# Computed band gaps for a set of crystals that contain oxygen

Below we give the band gaps for 16 crystals that contain oxygen, as calculated with LDA in GPAW 26.7.0. The geometries stem from an earlier relaxation at the r2SCAN level. We derive the mean atomic mass from each formula, independently of the calculations.

| crystal | structure | mean atomic mass (u) | band gap (eV) |
|---|---|---|---|
| SrSO3 | P2_1/m | 33.54 | 4.363 |
| HfGeO4 | P312 | 52.52 | 4.351 |
| ZrHf3O8 | Amm2 | 62.89 | 4.305 |
| CaHfAl2O6 | R32 | 36.85 | 3.868 |
| Ba2SrHf3O9 | Cmmm | 69.45 | 3.490 |
| BaZr2PbO6 | Amm2 | 62.30 | 3.272 |
| ScTaNbAlO8 | Cm | 39.48 | 3.254 |
| Zr2HfTiO8 | Cm | 44.73 | 2.833 |
| NaTi2BiO6 | C2/m | 42.37 | 2.717 |
| AlBiO3 | I4/mcm | 56.79 | 1.487 |
| Mg2In2CdSiO8 | Cm | 39.05 | 1.457 |
| SnO2 | Pbca | 50.24 | 0.964 |
| GeSn3O8 | Pmmm | 46.40 | 0.739 |
| Cu2O | Cmcm | 47.70 | 0.517 |
| CaPd4O8 | R-3m | 45.67 | 0.000 |
| InCuGe2O6 | R3 | 41.96 | 0.000 |

ScTaNbAlO8 and Mg2In2CdSiO8 show that a similar mean atomic mass (39.48 u, 39.05 u) does not imply a similar band gap (3.254 eV, 1.457 eV). We find no clear trend linking the mean atomic mass to the band gap across these crystals.